### Status of the gap between filled and empty levels and defect formation energy calculations for point defects in crystals that contain sulfur

Below are the gap between filled and empty levels and defect formation energy for 9 point defects in crystals that contain sulfur. I obtained every value from r2SCAN calculations run in GPAW 26.7.0.

| crystal | crystal structure | defect | gap between filled and empty levels (eV) | defect formation energy (eV) |
|---|---|---|---|---|
| SnSeS | Imma | Sn-on-Se antisite, cell of 24 atoms | 0.000 | 1.6 |
| MgZnCd2S4 | Pm | Cu interstitial, cell of 33 atoms | 0.000 | 2.6 |
| Y2ZnS4 | spinel | Y-on-Zn antisite, cell of 28 atoms | 0.000 | -2.5 |
| MgCdS2 | R-3m | Mg vacancy, cell of 27 atoms | 0.000 | 5.5 |
| TiSn3SeS7 | – | Sn vacancy (next to 5 S and 1 Se), sheet, cell of 35 atoms | 0.482 | 3.6 |
| Cd6TeSe3S2 | Pm | S-on-Se antisite (site 3 of 3), cell of 24 atoms | 0.770 | -0.1 |
| Zn6TeSe3S2 | Pm | Se interstitial, cell of 25 atoms | 1.409 | 2.5 |
| Cd2SeS | Cm | S vacancy (site 1 of 3), cell of 35 atoms | 1.590 | 3.2 |
| MgCdSeS | P3m1 | S-on-Se antisite, cell of 36 atoms | 1.979 | -0.3 |

The defect formation energy ranges from -2.5 eV for the Y-on-Zn antisite in Y2ZnS4 to 5.5 eV for the Mg vacancy in MgCdS2. The values of gap between filled and empty levels do not follow the defect formation energy in any obvious way. The defect energies are for atoms exchanged with the pure elements, and all defects are neutral.